Computed change in volume per atom, distance to the site's neighbours and maximum gap near the Fermi level of point defects in crystals that contain oxygen

The table below lists the change in volume per atom, distance to the site's neighbours and maximum gap near the Fermi level of 9 point defects in crystals that contain oxygen, calculated with PBEsol in Quantum ESPRESSO.

| crystal | crystal structure | defect | change in volume (%) | mean distance to neighbours (Å) | max. gap near the Fermi level (eV) |
|---|---|---|---|---|---|
| AlAgO2 | P6_3/mmc | 6.25% S | 4.03 | 2.25 | 1.501 |
| WO3 | ReO3 type | H-doped, cell of 32 atoms | −0.42 | 1.93 | 0.637 |
| LaAuO2 | P6_3/mmc | 12.5% Cd | −1.52 | 2.37 | 2.424 |
| Ba2ScNbO6 | Fm-3m | 16.7% Cl | 10.73 | 2.49 | 2.382 |
| Ta2O5 | Cmmm | 20% N | 2.29 | 2.07 | 0.814 |
| PbTiO3 | Pmm2 | N-doped, +0.75% biaxial strain in the (100) plane, cell of 30 atoms | 0.51 | 2.00 | 1.437 |
| MgCd3O4 | Amm2 | La-doped, cell of 32 atoms | 3.39 | 2.28 | 0.395 |
| Ba3Sr3P4O16 | C2/m | F-doped, cell of 26 atoms | 2.52 | 2.39 | 2.740 |
| SrTiO3 | cubic perovskite | N-doped, cell of 40 atoms | 0.51 | 1.95 | 1.235 |

On the whole, the maximum gap near the Fermi level follows the distance to the site's neighbours. Where the distance to the site's neighbours is larger, the maximum gap near the Fermi level is usually larger too. Not every pair follows it, however. For La-doped MgCd3O4 the distance to the site's neighbours is 2.28 Å and for N-doped PbTiO3 it is 2.00 Å, so La-doped MgCd3O4 has the larger distance to the site's neighbours, but its maximum gap near the Fermi level of 0.395 eV is smaller than the 1.437 eV found for N-doped PbTiO3. The maximum gap near the Fermi level ranges from 0.395 eV for La-doped MgCd3O4 to 2.740 eV for F-doped Ba3Sr3P4O16.